## Results for crystals that contain mercury: formation energy and density

The table lists the formation energy and density of 12 crystals that contain mercury, calculated with r2SCAN in VASP 6.6.1. The mean atomic mass requires no calculation, as the formula determines it.

```
crystal               mean atomic mass (u)  formation energy (eV/atom)  density (g/cm³)
ZnHgO2 (I4_1/amd)                     74.5                     -0.8257            10.07
LiHg (CsCl type)                     103.8                     -0.3931             9.68
ZnHgO2 (Cmmm)                         74.5                     -0.9094             8.11
Hg4PbTe4Se (R3m)                     159.9                     -0.1963             7.28
Cu2HgSiO4 (Pmn2_1)                    52.5                     -1.3436             7.26
CdHgSeS (P3m1)                       106.0                     -0.4749             6.39
Ag2HgSiTeSe2O (Cm)                    93.2                     -0.4846             6.37
Ga2HgTe4 (I-42m)                     121.5                     -0.3560             6.23
MnCu4HgGe2Te8 (Amm2)                 104.7                     -0.1946             6.15
MgHgTeSe (R3m)                       107.9                     -0.7411             5.79
MgHgTeSe (Pmm2)                      107.9                     -0.7139             5.76
Mg3Hg2S5 (I-4m2)                      63.4                     -1.0638             4.40
```

At the extremes of density lie ZnHgO2 (I4_1/amd), with 10.07 g/cm³, and Mg3Hg2S5, with 4.40 g/cm³. No consistent trend connects the mean atomic mass with the density here.